# Table of effective electron mass and band gap: crystals that contain indium

The table below lists the effective electron mass and band gap of 12 crystals that contain indium, as calculated with optB88-vdW in SIESTA 5.4.2. The calculations use structures that had previously been relaxed with r2SCAN. Unlike the other columns, the mean atomic mass was not calculated but taken from the formula.

| crystal | electron mass (mₑ) | mean atomic mass (u) | band gap (eV) |
|---|---|---|---|
| Sc2Al2InN5 (C2/m) | 0.57 | 32.9 | 1.794 |
| Y2Sc5InN8 (Pm) | 0.26 | 39.3 | 0.440 |
| Sc2Ga2InN5 (C2/m) | 0.55 | 41.4 | 1.918 |
| HfIn4Si2GeO14 (Cm) | 0.34 | 45.0 | 2.391 |
| YSc2In2N5 (Imm2) | 0.29 | 47.8 | 1.004 |
| Y2Sc3In3N8 (Pm) | 0.22 | 48.1 | 0.902 |
| YScInN3 (C2/m) | 0.39 | 48.5 | 0.913 |
| AlGaIn2S5O (Cm) | 0.17 | 50.3 | 0.487 |
| Y6ScInN8 (C2/m) | 0.27 | 50.3 | 0.534 |
| Y2ScIn5N8 (Pm) | 0.12 | 56.8 | 0.779 |
| Ba3In2O6 (I4/mmm) | 0.30 | 67.1 | 0.956 |
| Ba4Y2ScInSe10 (Cm) | 0.48 | 93.1 | 1.508 |

The band gap ranges from 0.440 eV for Y2Sc5InN8 to 2.391 eV for HfIn4Si2GeO14. On the whole, the band gap is larger where the effective electron mass is larger, though the tendency is not without exceptions. Compare Y2Sc5InN8 with Y2ScIn5N8. The effective electron mass of Y2Sc5InN8 is 0.26 mₑ, that of Y2ScIn5N8 0.12 mₑ, and yet the band gap of Y2Sc5InN8 (0.440 eV) is smaller than that of Y2ScIn5N8 (0.779 eV).